## Calculated formation energy and lattice parameter c of crystals of space group Pmm2 that contain iodine

For 7 crystals of space group Pmm2 that contain iodine, CP2K calculations at the PBE+D3(BJ) level give the formation energy and lattice parameter c shown below. These calculations do not show whether all of these crystals can be made. Some exist only on paper.

```
crystal  formation energy (eV/atom)  c (Å)
AgAuICl                     −0.2006   5.91
ZnPbAsI                     −0.1642   7.60
CuAuICl                     −0.0988   6.20
SrCaPI                      −1.1677   7.50
BaZnAsI                     −0.8050   5.33
SrZnAsI                     −0.7277   6.66
CaZnAsI                     −0.7325   6.65
```

Here formation energy says little about lattice parameter c. Formation energy shows no steady trend down the group: CaZnAsI −0.7325 eV/atom, SrZnAsI −0.7277 eV/atom, BaZnAsI −0.8050 eV/atom. The highest formation energy belongs to CuAuICl (−0.0988 eV/atom), the lowest to SrCaPI (−1.1677 eV/atom).